# Minimum direct gap and mean nearest-neighbour distance across sheets that contain gallium

I ran r2SCAN+D4 calculations in VASP 6.6.1 for 7 sheets that contain gallium. The table gives their minimum direct gap and mean nearest-neighbour distance.

\begin{tabular}{lrrr}
\hline
crystal & form & minimum direct gap (eV) & mean nearest-neighbour distance (Å) \\
\hline
GaP & single layer & 2.666 & 2.2382 \\
GaInSe2 & single layer & 2.080 & 2.5569 \\
GaInS2 & 3 layers & 1.484 & 2.4297 \\
GaAs & single layer & 1.572 & 2.3267 \\
GaInTe2 & single layer & 1.775 & 2.6849 \\
GaSe & 3 layers & 1.824 & 2.4451 \\
GaTlSeS & single layer & 0.747 & 2.5207 \\
\hline
\end{tabular}

The minimum direct gap ranges from 0.747 eV for GaTlSeS to 2.666 eV for GaP. Knowing the mean nearest-neighbour distance of a crystal here tells you little about its minimum direct gap.